Table of defect formation energy and outward shift of the neighbours for point defects in crystals that contain silicon

This table holds defect formation energy and outward shift of the neighbours for 9 point defects in crystals that contain silicon. The values come from PET-OMat-S calculations in UPET.

```
crystal    crystal structure                                            defect  defect formation energy (eV)  mean outward shift of neighbours (Å)
Si3Ge3SnC                R3m                Si-on-C antisite, cell of 32 atoms                          -0.8                                 0.368
Si3Ge3C2                P3m1        Ge vacancy (next to 1 C), cell of 31 atoms                          -0.8                                 0.141
Si3Ge4Sn               P-4m2               Ge-on-Sn antisite, cell of 32 atoms                          -0.2                                -0.128
Si7C                   P-43m                Si-on-C antisite, cell of 32 atoms                           0.0                                 0.362
CeCoSi                P4/nmm               Co-on-Si antisite, cell of 24 atoms                           1.7                                -0.027
Co4NiSi10               C2/m        Si vacancy (site 5 of 5), cell of 29 atoms                           2.0                                -0.142
TiTaSi4               P2_1/m                      Ti vacancy, cell of 23 atoms                           2.4                                -0.086
LaYPt4Si4               Cmmm        Pt vacancy (site 1 of 2), cell of 29 atoms                           2.9                                -0.146
WSiC2                   P3m1  C-on-Si antisite (site 2 of 2), cell of 32 atoms                           3.5                                -0.228
```

Crystals with a higher defect formation energy mostly have a smaller outward shift of the neighbours. The Co-on-Si antisite in CeCoSi runs against this: its defect formation energy is higher than that of the Ge-on-Sn antisite in Si3Ge4Sn (1.7 eV against -0.2 eV), but its outward shift of the neighbours is larger (-0.027 Å against -0.128 Å). The outward shift of the neighbours ranges from -0.228 Å for the C-on-Si antisite in WSiC2 to 0.368 Å for the Si-on-C antisite in Si3Ge3SnC.

All defects are neutral. Their energies refer to exchange of atoms with the pure elements.